The table below lists the maximum atomic spin moment and Fermi velocity of 15 crystals that contain cobalt, all calculated with MS2 in VASP 6.6.1. Structural relaxation was carried out separately, with PBE, ahead of these calculations.

```json
[
  {"crystal": "Al2CoNi (P4/mmm)", "max. spin moment of an atom (μB)": 1.024, "mean Fermi velocity (×10⁵ m/s)": 7.2},
  {"crystal": "FeCo (CsCl type)", "max. spin moment of an atom (μB)": 2.953, "mean Fermi velocity (×10⁵ m/s)": 5.3},
  {"crystal": "CoPtSiGe (Pmm2)", "max. spin moment of an atom (μB)": 0.688, "mean Fermi velocity (×10⁵ m/s)": 5.1},
  {"crystal": "CoRh (CsCl type)", "max. spin moment of an atom (μB)": 2.242, "mean Fermi velocity (×10⁵ m/s)": 5.0},
  {"crystal": "AlCo (R-3m)", "max. spin moment of an atom (μB)": 0.922, "mean Fermi velocity (×10⁵ m/s)": 4.6},
  {"crystal": "FeCo3 (Cu3Au type)", "max. spin moment of an atom (μB)": 2.776, "mean Fermi velocity (×10⁵ m/s)": 4.5},
  {"crystal": "CoIrSiGe (Pmm2)", "max. spin moment of an atom (μB)": 0.808, "mean Fermi velocity (×10⁵ m/s)": 4.2},
  {"crystal": "CoRh (WC type)", "max. spin moment of an atom (μB)": 2.107, "mean Fermi velocity (×10⁵ m/s)": 4.1},
  {"crystal": "AlCo2Cu (P-6m2)", "max. spin moment of an atom (μB)": 1.473, "mean Fermi velocity (×10⁵ m/s)": 4.0},
  {"crystal": "AlCo2Ag (P-6m2)", "max. spin moment of an atom (μB)": 1.517, "mean Fermi velocity (×10⁵ m/s)": 4.0},
  {"crystal": "CoRh (R-3m)", "max. spin moment of an atom (μB)": 2.063, "mean Fermi velocity (×10⁵ m/s)": 3.7},
  {"crystal": "FeCo2 (P-3m1)", "max. spin moment of an atom (μB)": 2.680, "mean Fermi velocity (×10⁵ m/s)": 3.7},
  {"crystal": "AlCo2Ni (P-6m2)", "max. spin moment of an atom (μB)": 1.573, "mean Fermi velocity (×10⁵ m/s)": 2.9},
  {"crystal": "FeCoB2 (Amm2)", "max. spin moment of an atom (μB)": 1.116, "mean Fermi velocity (×10⁵ m/s)": 2.7},
  {"crystal": "Co2BrN (P3m1)", "max. spin moment of an atom (μB)": 2.217, "mean Fermi velocity (×10⁵ m/s)": 1.8}
]
```

Knowing the maximum atomic spin moment of a crystal in this set says little about its Fermi velocity. CoRh (CsCl type) (2.242 μB) and Co2BrN (2.217 μB) match closely in maximum atomic spin moment. Their Fermi velocity, however, is 5.0 ×10⁵ m/s and 1.8 ×10⁵ m/s, respectively. The Fermi velocity is highest for Al2CoNi (7.2 ×10⁵ m/s) and lowest for Co2BrN (1.8 ×10⁵ m/s).